Computed defect formation energy and maximum shift of a host atom, point defects in crystals that contain cadmium

This table holds the defect formation energy and maximum shift of a host atom of 11 point defects in crystals that contain cadmium, calculated with r2SCAN in VASP.

```
crystal,crystal structure,defect,defect formation energy (eV),max. shift of a host atom (Å)
MgCdHgSe3,P3m1,"Mg vacancy, cell of 23 atoms",5.1,0.190
CdSe,wurtzite,"Cd vacancy, cell of 35 atoms",3.9,0.211
Be3Cd3SeS5,P3m1,"Cd vacancy (site 2 of 3), cell of 35 atoms",3.6,0.263
Cd6TeSe5,Cm,"Cd vacancy (site 6 of 6), cell of 23 atoms",3.5,0.315
CdO,rock salt,"O vacancy, cell of 31 atoms",3.3,0.022
Cd2SeS,P3m1,"Se vacancy (site 2 of 2), cell of 31 atoms",3.1,0.566
ZnCd4Te5,R3m,"Te vacancy (site 2 of 5), cell of 29 atoms",2.8,0.823
Mg3CdCu8,P-4m2,"Mg vacancy (next to 12 Cu and 4 Mg), cell of 23 atoms",1.7,0.227
Cd4Se3S,Pm-3m,"Se-on-S antisite, cell of 32 atoms",0.0,0.058
Cd4Hg2Se3S3,P3m1,"Li interstitial, cell of 37 atoms",-1.1,0.146
Zn2CdTe3,P3m1,"F interstitial, cell of 25 atoms",-2.0,0.612
```

The maximum shift of a host atom ranges from 0.022 Å for the O vacancy in CdO to 0.823 Å for the Te vacancy in ZnCd4Te5. There is no clear tendency linking maximum shift of a host atom and defect formation energy among these entries. Mean maximum shift of a host atom: 0.583 Å for the 3 crystals that contain tellurium, 0.210 Å for the others.